Calculated density and minimum direct gap for crystals that contain hydrogen

Each row gives density and minimum direct gap for one of 10 crystals that contain hydrogen. The numbers were calculated with r2SCAN, using VASP.

| crystal | structure | density (g/cm³) | minimum direct gap (eV) |
|---|---|---|---|
| Li4PH | I4_1/a | 1.2 | 2.02 |
| MgH4Cl2O2 | C2/m | 2.0 | 6.17 |
| CaGaSiH | P3m1 | 3.4 | 1.55 |
| MnHO2 | P2_1/c | 4.3 | 1.42 |
| LiAuH2S2 | Pm | 4.6 | 1.07 |
| Na2PHO4 | P2_1 | 2.6 | 5.79 |
| KHF2 | R-3m | 1.9 | 7.51 |
| KHF2 | I4/mcm | 2.5 | 8.07 |
| Ba2HgH6 | I4/mmm | 5.9 | 1.75 |
| H4NF | P6_3mc | 1.0 | 6.87 |

In this table, the density tends to drop as the minimum direct gap rises. KHF2 (I4/mcm) and Li4PH go against this tendency. KHF2 (I4/mcm) has the larger minimum direct gap (8.07 eV against 2.02 eV), but its density is higher (2.5 g/cm³ against 1.2 g/cm³).